For 11 crystals of four elements, the net spin moment per atom and band gap on the k-point mesh were calculated with r2SCAN. The calculations were run in VASP, and the results are collected in the table below. Structural relaxation preceded these calculations and was done with PBE+U. Gaps under 0.1 eV are given as zero.

```
crystal                 net moment per atom (μB)  gap on the k-point mesh (eV)
Cr4Co3O6F6 (I-43m)                         1.104                          1.32
VIn6Ge2O9 (I4/mmm)                         0.166                          0.00
Rb2Zn4Ni2O7 (P4_2/mnm)                     0.000                          0.00
CrNi3Ag4O8 (R-3m)                          0.375                          0.00
Cs2NiCuF6 (P4/mmm)                         0.000                          0.00
Cr2Ga3AgO8 (Pmna)                          0.428                          0.00
NaFe3O2F6 (P2_1/c)                         0.000                          1.66
CaMn4Zn3O12 (Im-3)                         0.600                          0.37
CoAu2GeO4 (Pc)                             0.000                          1.31
BaYNiO4 (Pnma)                             0.143                          0.13
LiMn2HgF7 (Imma)                           0.000                          0.00
```

The band gap on the k-point mesh and the net spin moment per atom appear to vary independently of each other within this set. The 3 crystals that contain chromium have a mean net spin moment per atom of 0.636 μB. For the others, the mean is 0.114 μB. Cr4Co3O6F6 and CoAu2GeO4 have nearly the same band gap on the k-point mesh, at 1.32 eV and 1.31 eV. Their net spin moments per atom, however, differ clearly: 1.104 μB and 0.000 μB.